# The Young's modulus and elastic constant C44 of crystals that contain cobalt from calculations

This table gives calculated Young's modulus and elastic constant C44 for 9 crystals that contain cobalt. All values come from MACE-MPA-0 calculations that we run in MACE.

```
crystal,Young's modulus (GPa),C44 (GPa)
TiCo3Rh3Mo (P-4m2),298.87,138
MnFeCo2Ni4 (P-4m2),249.29,134
Co2Ni2PdPt3 (P4mm),237.95,120
FeCo2Ni (P4/mmm),205.89,118
GaCo4Ni3 (P4/mmm),221.89,116
Fe2CoNi (I4/mmm),146.02,110
LiAl2Co (Heusler),173.01,95
Fe5CoTe6 (P-3m1),110.25,53
ZrCo2Pt2 (I4/mmm),98.70,40
```

Of all the crystals here, TiCo3Rh3Mo shows the highest Young's modulus, at 298.87 GPa, while ZrCo2Pt2 shows the lowest Young's modulus, at 98.70 GPa. The elastic constant C44 and the Young's modulus mostly rise together: a higher elastic constant C44 usually comes with a higher Young's modulus. FeCo2Ni does not follow this trend. Its elastic constant C44 is higher than that of GaCo4Ni3 (118 GPa against 116 GPa), but its Young's modulus is lower (205.89 GPa against 221.89 GPa).